### Crystals of space group P6_3/mmc and their calculated densities

The table below lists the densities of 16 crystals of space group P6_3/mmc, as calculated with RPBE in VASP. The mean atomic mass is given for reference. It is determined by the formula rather than by the calculations.

| crystal | mean atomic mass (u) | density (g/cm³) |
|---|---|---|
| Be | 9.01 | 1.8 |
| Al | 26.98 | 2.7 |
| SrMg2 | 45.41 | 2.1 |
| Mn | 54.94 | 8.2 |
| Ni | 58.69 | 8.7 |
| Zn | 65.38 | 6.8 |
| Na3Bi | 69.49 | 3.5 |
| Sr | 87.62 | 2.5 |
| Ru | 101.07 | 12.0 |
| Ag | 107.87 | 9.6 |
| La | 138.91 | 5.9 |
| W | 183.84 | 18.2 |
| Re | 186.21 | 20.5 |
| Ir | 192.22 | 21.7 |
| Au | 196.97 | 17.7 |
| Bi | 208.98 | 10.7 |

Of the crystals in the table, Ir has the highest density, at 21.7 g/cm³, and Be the lowest, at 1.8 g/cm³. In most cases, the crystals whose density is higher are also those whose mean atomic mass is higher. One exception is Mn. Its density of 8.2 g/cm³ exceeds the 2.5 g/cm³ of Sr, while its mean atomic mass, at 54.94 u, is lower than that of Sr, at 87.62 u. Density is the mean atomic mass divided by the volume per atom. For Sr the mean atomic mass is larger than for Mn, but the volume per atom is also larger, 58.6 Å³ against 11.1 Å³, and by enough to make Sr the less dense crystal.